Indium-doped crystals: distance to the site's neighbours, substitution energy and change in volume per atom

The values in this table are calculated distance to the site's neighbours, substitution energy and change in volume per atom for 6 indium-doped crystals, obtained with BEEF-vdW as implemented in VASP 6.6.1.

\begin{tabular}{lrrrrr}
\hline
crystal & crystal structure & defect & mean distance to neighbours (Å) & substitution energy (eV) & change in volume (\%) \\
\hline
ZnCu2GeS4 & I-42m & In-doped, cell of 40 atoms & 2.49 & -0.281 & 1.376 \\
Al3Pt2 & P-3m1 & In-doped, cell of 45 atoms & 2.72 & 1.440 & 1.269 \\
ScTe & NiAs type & In-doped, cell of 36 atoms & 3.15 & 1.913 & 2.232 \\
HfNi2Si2 & I4/mmm & In-doped, cell of 25 atoms & 2.49 & 2.661 & 3.545 \\
CoSi2 & fluorite & In-doped, cell of 48 atoms & 2.65 & 4.061 & 3.364 \\
NiSi2 & fluorite & In-doped, cell of 48 atoms & 2.67 & 4.584 & 4.372 \\
\hline
\end{tabular}

Across the table, the substitution energy tends to be higher in crystals whose change in volume per atom is larger. In-doped ZnCu2GeS4 departs from this pattern relative to In-doped Al3Pt2. Its change in volume per atom is larger, 1.376 % against 1.269 %, while its substitution energy is lower, -0.281 eV against 1.440 eV. The substitution energy is highest for In-doped NiSi2 (4.584 eV) and lowest for In-doped ZnCu2GeS4 (-0.281 eV). The 3 crystals that contain silicon have a mean substitution energy of 3.769 eV, the others one of 1.024 eV.

The defects are in the neutral charge state, and their energies are given for exchange of atoms with the pure elements.